### Gap between filled and empty levels and maximum atomic spin moment of point defects in crystals that contain titanium

We list 20 point defects in crystals that contain titanium in the table below. Each row shows the gap between filled and empty levels and maximum atomic spin moment of one crystal. These values were computed with HSE06 in the unnamed code. All structures had already been relaxed with r2SCAN. This is a different method from the one used for the values.

\begin{tabular}{lrrrr}
\hline
crystal & crystal structure & defect & gap between filled and empty levels (eV) & max. spin moment of an atom (μB) \\
\hline
TiO2 & rutile & 6.25\% Br & 0.00 & 0.179 \\
BaSrHfTiO6 & F-43m & La-doped, cell of 40 atoms & 0.00 & 0.140 \\
Zr3TiO8 & P-43m & 6.25\% N & 0.00 & 0.552 \\
SrTiO3 & I4/mcm & Na-doped, cell of 40 atoms & 0.00 & 0.368 \\
Ti2InPt2Sb & I-42d & Ti-on-Pt antisite, cell of 24 atoms & 0.18 & 1.330 \\
TiNiO3 & R-3 & Ga-doped, cell of 40 atoms & 0.22 & 1.702 \\
Sr2Ti3O8 & C2/m & Ta-doped, cell of 26 atoms & 0.51 & 0.688 \\
BaTiO3 & Amm2 & Mo-doped, cell of 40 atoms & 1.04 & 1.150 \\
Hf2TiVO8 & Cm & O vacancy (next to 2 Hf and 1 V), cell of 35 atoms & 1.06 & 1.259 \\
PbTiO3 & P4mm & Re-doped, cell of 40 atoms & 1.08 & 1.582 \\
ZrTiPb2O6 & P4mm & In-doped, cell of 30 atoms & 1.44 & 0.175 \\
HfTi2VO8 & Pm & Ti vacancy (site 1 of 2), cell of 23 atoms & 1.75 & 0.683 \\
ZrHf2TiO8 & I-4 & Ti vacancy, cell of 47 atoms & 2.01 & 0.785 \\
Ti4Bi2O11 & C2/m & Ge-doped, cell of 51 atoms & 2.17 & 0.168 \\
Y2Ti2O7 & Fd-3m & N-doped, cell of 44 atoms & 2.28 & 0.601 \\
HfTiO4 & P2\_1/m & N-doped, cell of 24 atoms & 2.41 & 0.631 \\
ZrHfTi2O8 & Cm & V-doped, cell of 36 atoms & 3.02 & 0.770 \\
La2Ti2O7 & Cmc2\_1 & V-doped, cell of 44 atoms & 3.16 & 0.711 \\
HfTiPb2O6 & I4mm & Cu-doped, cell of 40 atoms & 3.29 & 0.687 \\
CaTiGeO5 & C2/c & V-doped, cell of 32 atoms & 3.29 & 0.846 \\
\hline
\end{tabular}

In this table, the maximum atomic spin moment and the gap between filled and empty levels show no clear relation. Consider the 3 crystals that contain strontium. Their gap between filled and empty levels has a mean of 0.17 eV. The other crystals have a mean gap between filled and empty levels of 1.67 eV. In maximum atomic spin moment, Ta-doped Sr2Ti3O8 and Cu-doped HfTiPb2O6 hardly differ (0.688 μB and 0.687 μB). In gap between filled and empty levels they differ clearly (0.51 eV and 3.29 eV).